## Elastic constant C11 and volume per atom of crystals that contain arsenic

The table below lists the elastic constant C11 and volume per atom of 7 crystals that contain arsenic, calculated with PET-OMat-S in UPET.

| crystal | structure | C11 (GPa) | volume per atom (Å³) |
|---|---|---|---|
| In4AsP3 | P-43m | 81.14 | 27.2 |
| GaInAs2 | P-4m2 | 96.50 | 26.7 |
| Al4GaInAs6 | P3m1 | 115.64 | 24.5 |
| BaSrPt2AsP | P-3m1 | 130.04 | 24.5 |
| RbFeNiAs2 | I-4m2 | 83.93 | 21.1 |
| MnCoAs | half-Heusler | 196.23 | 14.0 |
| AlBAsN | R3m | 311.13 | 12.7 |

- Where a crystal has a higher elastic constant C11 than another, its volume per atom is in most cases smaller.
- Exceptions exist, such as Al4GaInAs6 compared with RbFeNiAs2. The elastic constant C11 of Al4GaInAs6 (115.64 GPa) is higher than that of RbFeNiAs2 (83.93 GPa), but its volume per atom (24.5 Å³) is larger than 21.1 Å³.
- Of the crystals listed, 3 contain indium. Their mean volume per atom is 26.1 Å³, against 18.1 Å³ for the remainder.
- The smallest volume per atom is obtained for AlBAsN (12.7 Å³) and the largest volume per atom for In4AsP3 (27.2 Å³).

Calculations of this type do not establish that the crystals can be made, and a number of them exist only on paper.